Crystals that contain hydrogen: shear modulus and formation energy

Here we list shear modulus and formation energy for 7 crystals that contain hydrogen. The calculations used SevenNet-l3i5 and were run in SevenNet 0.13.0. The mean atomic mass is not a calculated result. It follows from the formula.

| crystal | structure | mean atomic mass (u) | shear modulus (GPa) | formation energy (eV/atom) |
|---|---|---|---|---|
| Zr2Hf2H7O | Pm | 46.9 | 26.04 | -0.76 |
| YHF2 | P4/mmm | 32.0 | 23.44 | -2.85 |
| La2YH6F3 | R-3m | 35.8 | 23.10 | -1.70 |
| Zr2HfTi3H6 | Pm | 42.5 | 21.98 | -0.41 |
| ZnCdH4 | Cmmm | 30.3 | 21.17 | 0.29 |
| NaSb3H2O9 | P-1 | 35.6 | 16.54 | -1.24 |
| Na4InBH8Cl2O8 | P-4m2 | 17.7 | 16.15 | -1.46 |

As a rule of thumb, a higher shear modulus comes with a higher mean atomic mass in this table. Some crystals do not follow it. YHF2 is an exception. Its shear modulus is higher than that of Zr2HfTi3H6 (23.44 GPa against 21.98 GPa). Yet its mean atomic mass is lower: 32.0 u against 42.5 u. Among these crystals, the shear modulus of Zr2Hf2H7O is highest, at 26.04 GPa. The shear modulus of Na4InBH8Cl2O8 is lowest, at 16.15 GPa.

Some of these crystals exist only on paper. The calculations do not show which ones can be made.